Crystals of three elements and their density and transverse speed of sound

The calculations used MACE-MPA-0+D3(BJ) in MACE 0.3.16 and cover 15 crystals of three elements. For each, the table gives the density and transverse speed of sound.

| crystal | density (g/cm³) | transverse speed of sound (km/s) |
|---|---|---|
| W2MoSi6 (C222) | 8.90 | 4.76 |
| Ce2TiO6 (P-3m1) | 6.53 | 3.25 |
| SiSn3O8 (Immm) | 6.34 | 3.75 |
| ZnHgS2 (P3m1) | 6.07 | 1.73 |
| BaTiO3 (R3m) | 5.91 | 3.30 |
| Sc3TaO7 (Cmmm) | 5.46 | 4.11 |
| Ga6As5N (P3m1) | 5.33 | 2.30 |
| SrZrO3 (P4/mbm) | 5.32 | 4.11 |
| Ba3SrO8 (Immm) | 5.26 | 2.47 |
| Y4As2Se3 (P-6m2) | 5.07 | 1.71 |
| Al2SnO5 (Pnma) | 4.43 | 3.65 |
| Ga5AsP4 (Cm) | 4.39 | 3.08 |
| ScAlO3 (R32) | 3.93 | 5.08 |
| ZnSiO3 (Amm2) | 3.55 | 3.54 |
| Ca3GeO (Pm-3m) | 3.29 | 3.82 |

We find no clear link between the transverse speed of sound and the density in this set. Across the table, the transverse speed of sound spans from 1.71 km/s for Y4As2Se3 up to 5.08 km/s for ScAlO3.